**Calculated volume per atom and transverse speed of sound of crystals that contain silicon**

In the table, 13 crystals that contain silicon are listed together with their volume per atom and transverse speed of sound, obtained from PET-OMat-S calculations performed in UPET.

| crystal | structure | volume per atom (Å³) | transverse speed of sound (km/s) |
|---|---|---|---|
| Hf2TiNbSi4 | Pmmm | 16.56 | 2.5 |
| YZnSi | P-62m | 19.29 | 2.6 |
| HfSiC2 | P3m1 | 13.30 | 2.7 |
| ZrHfNbNiSi4 | Pm | 15.73 | 3.0 |
| Si9Pb | R3m | 22.10 | 3.6 |
| Si4Sn | C2/m | 22.99 | 3.7 |
| Zr2HfSi3N8 | P1 | 11.98 | 3.7 |
| Si9GeSn2 | Cm | 22.93 | 3.7 |
| Si4GePb2C5 | Cm | 14.39 | 3.7 |
| ZrTi3Si4Ge4 | C222 | 15.81 | 3.9 |
| TaVSi4 | P6_222 | 13.84 | 4.3 |
| Si4GePbN8 | I-4 | 11.23 | 4.5 |
| Si9C | I-4 | 17.88 | 5.3 |

The transverse speeds of sound range from 2.5 km/s for Hf2TiNbSi4 to 5.3 km/s for Si9C. For the crystals listed here, the transverse speed of sound and the volume per atom appear to be unrelated.